The formation energy and density given below for 16 crystals that contain hafnium were obtained from PBE calculations performed with GPAW.

```json
[
  {"crystal": "Zr5Hf3Si8 (Pm)", "formation energy (eV/atom)": -0.90, "density (g/cm³)": 7.20},
  {"crystal": "HfTiTe4 (Pc)", "formation energy (eV/atom)": -0.56, "density (g/cm³)": 7.38},
  {"crystal": "ZrHfH2 (Pmm2)", "formation energy (eV/atom)": -0.41, "density (g/cm³)": 8.82},
  {"crystal": "ZrHfSn2O8 (Cmm2)", "formation energy (eV/atom)": -2.50, "density (g/cm³)": 6.90},
  {"crystal": "HfMoCN (R3m)", "formation energy (eV/atom)": -0.74, "density (g/cm³)": 11.12},
  {"crystal": "HfTiSi2Ge2 (F222)", "formation energy (eV/atom)": -0.44, "density (g/cm³)": 7.30},
  {"crystal": "Zr5HfTi4Si6 (Amm2)", "formation energy (eV/atom)": -0.86, "density (g/cm³)": 5.90},
  {"crystal": "ScHf3 (P6_3/mmc)", "formation energy (eV/atom)": -0.01, "density (g/cm³)": 10.60},
  {"crystal": "HfTiSi4 (F222)", "formation energy (eV/atom)": -0.50, "density (g/cm³)": 6.12},
  {"crystal": "Zr2HfGeS8 (C222)", "formation energy (eV/atom)": -1.08, "density (g/cm³)": 3.91},
  {"crystal": "Hf3NbO8 (P-4m2)", "formation energy (eV/atom)": -3.13, "density (g/cm³)": 9.38},
  {"crystal": "HfTi3C4 (P-43m)", "formation energy (eV/atom)": -0.23, "density (g/cm³)": 5.52},
  {"crystal": "Hf3SnO8 (Amm2)", "formation energy (eV/atom)": -2.92, "density (g/cm³)": 9.42},
  {"crystal": "Zr5HfN6 (C2/m)", "formation energy (eV/atom)": -1.76, "density (g/cm³)": 8.29},
  {"crystal": "HfZnF6 (Fm-3m)", "formation energy (eV/atom)": -3.22, "density (g/cm³)": 4.42},
  {"crystal": "BaHfCCl (R3m)", "formation energy (eV/atom)": -0.81, "density (g/cm³)": 7.20}
]
```

We find no consistent trend linking the density to the formation energy among the entries listed. Across the table, the formation energy is highest for ScHf3 (-0.01 eV/atom) and lowest for HfZnF6 (-3.22 eV/atom). These results do not establish that every crystal considered can be produced, and a number of them remain purely hypothetical.